Computed longitudinal speed of sound and estimated Vickers hardness of crystals that contain phosphorus

For 9 crystals that contain phosphorus, the table gives the longitudinal speed of sound and estimated Vickers hardness that UPET yields at the PET-MAD-S 1.6 level. Some of these crystals exist only on paper, and calculations like these do not reveal whether every one of them can be made.

```
crystal        structure  longitudinal speed of sound (km/s)  estimated Vickers hardness (GPa)
AlIn2Sb2P           P3m1                                4.09                               3.5
In2AsP            P2_1/m                                4.22                               4.2
AlIn3SbAsP2         Ima2                                4.45                               4.1
GaIn3SbP3             Pm                                4.47                               4.4
Ga5Sb3P2            Imm2                                4.57                               5.6
Al3Ga2InSb4P2         C2                                4.67                               4.8
Ga2BSbP2              P1                                5.88                               9.3
Ga3BP4             P-43m                                6.75                              10.0
AlB2P3             I-4m2                                9.61                              14.4
```

At 14.4 GPa, the estimated Vickers hardness of AlB2P3 exceeds that of every other crystal here, and at 3.5 GPa, the estimated Vickers hardness of AlIn2Sb2P falls below all the rest. Crystals with a higher estimated Vickers hardness mostly have a higher longitudinal speed of sound as well.

One exception involves In2AsP and AlIn3SbAsP2. The estimated Vickers hardness of In2AsP is higher (4.2 GPa against 4.1 GPa), but its longitudinal speed of sound is lower (4.22 km/s against 4.45 km/s). Averaged over the 3 crystals that contain boron, the estimated Vickers hardness comes to 11.2 GPa, against 4.4 GPa for the rest.